The lattice parameter a and elastic constant C13 shown for these 7 crystals of space group P-4m2 are calculated values, obtained with revPBE in SIESTA.

| crystal | a (Å) | C13 (GPa) |
|---|---|---|
| GaBP2 | 3.54 | 57.6 |
| Ge3C | 3.69 | 49.0 |
| SiGe3 | 4.08 | 39.1 |
| Al2PN | 3.52 | 85.4 |
| InBP2 | 3.63 | 55.7 |
| ScInN2 | 3.57 | 104.2 |
| InBN2 | 2.97 | 129.9 |

As a rule, though not without exceptions, the elastic constant C13 is lower where the lattice parameter a is larger. One pair that goes against it is ScInN2 and GaBP2. Although ScInN2 has the larger lattice parameter a, 3.57 Å compared with 3.54 Å, its elastic constant C13 of 104.2 GPa is higher than the 57.6 GPa of GaBP2. A mean elastic constant C13 of 106.5 GPa for the 3 crystals that contain nitrogen stands against 50.4 GPa for all the others.